This brief covers 8 crystals that contain arsenic. The density and volume per atom in the table come from my r2SCAN+rVV10 calculations in VASP. Mean atomic masses come from the chemical formulas and are not part of the computed results.

```
crystal,density (g/cm³),volume per atom (Å³),mean atomic mass (u)
BAs (CsCl type),5.717,12.4,42.87
SiAsP3 (cubic perovskite),3.228,20.2,39.19
GaAs (P6_3/mmc),5.390,22.3,72.32
GaAs (zinc blende),5.323,22.6,72.32
SbAsSe4 (I4),5.580,25.4,85.43
InAs (zinc blende),5.590,28.2,94.87
In3SbAs4 (I-42m),5.332,29.8,95.74
SbAsSe4 (P4/mmm),4.443,31.9,85.43
```

I see a tendency for a higher mean atomic mass to go with a larger volume per atom. It is not without exceptions. InAs and SbAsSe4 (P4/mmm) do not fit the tendency. With 94.87 u against 85.43 u, InAs has the higher mean atomic mass, while its volume per atom of 28.2 Å³ is smaller than the 31.9 Å³ of SbAsSe4 (P4/mmm). Mean volume per atom: 29.0 Å³ for the 3 crystals that contain antimony, 21.1 Å³ for all others.